Collected below are the longitudinal speed of sound, shear modulus, density and transverse speed of sound of 7 crystals that contain calcium, obtained from WC calculations carried out with SIESTA 5.4.2.

```
crystal           longitudinal speed of sound (km/s)  shear modulus (GPa)  density (g/cm³)  transverse speed of sound (km/s)
CaMg2N2 (P-3m1)                                8.274                   75            2.932                             5.065
CaAl2C2 (P2/m)                                 8.066                   56            2.690                             4.567
CaFeO2 (P4/mmm)                                7.109                   83            4.633                             4.228
CaZn3O4 (Amm2)                                 5.656                   20            4.636                             2.095
CaMg2Sb2 (P-3m1)                               4.496                   28            3.921                             2.666
CaMg2Bi2 (P-3m1)                               3.561                   24            5.621                             2.087
CaTl (CsCl type)                               2.922                   19            7.143                             1.633
```

Within this set, CaTl shows the highest density and CaAl2C2 the lowest. A higher density generally goes along with a lower transverse speed of sound in this table. The tendency is not without exceptions. Thus CaMg2N2 has a higher density than CaAl2C2 (2.932 g/cm³ against 2.690 g/cm³), yet its transverse speed of sound is higher: 5.065 km/s compared with 4.567 km/s. Consider CaFeO2 and CaZn3O4. Their density is practically the same, 4.633 g/cm³ against 4.636 g/cm³, but their transverse speed of sound is not, at 4.228 km/s against 2.095 km/s.